# Band gaps across crystals that contain arsenic

This page collects the calculated band gaps of 10 crystals that contain arsenic, obtained with LDA in GPAW. Relaxation of the structures was done earlier with PBE, not with the method used here. Unlike the other columns, the mean atomic mass is taken from the formula.

| crystal | structure | band gap (eV) | mean atomic mass (u) |
|---|---|---|---|
| Li3GaMo2As2O14 | P-1 | 2.76 | 29.8 |
| Al3GaAsP3 | Pmm2 | 1.32 | 39.8 |
| V3As | Pm-3n | 0.00 | 56.9 |
| Al4Sb2AsP | P1 | 0.73 | 57.2 |
| AlInAsP | Pmm2 | 0.70 | 61.9 |
| AlGa4As5 | Cm | 0.27 | 68.0 |
| K4ZnBiAs | R3m | 0.37 | 72.2 |
| Zn2HgAsP | P4mm | 0.00 | 87.4 |
| In4As3P | Pmm2 | 0.00 | 89.4 |
| In3SbAsP | Pm | 0.00 | 95.4 |

Mean band gap: 1.45 eV for the 3 crystals that contain gallium, 0.26 eV for the others. Band gap and mean atomic mass mostly run opposite: a larger band gap usually comes with a lower mean atomic mass. Not all crystals follow this. K4ZnBiAs has a larger band gap than V3As (0.37 eV against 0.00 eV) but a higher mean atomic mass (72.2 u against 56.9 u).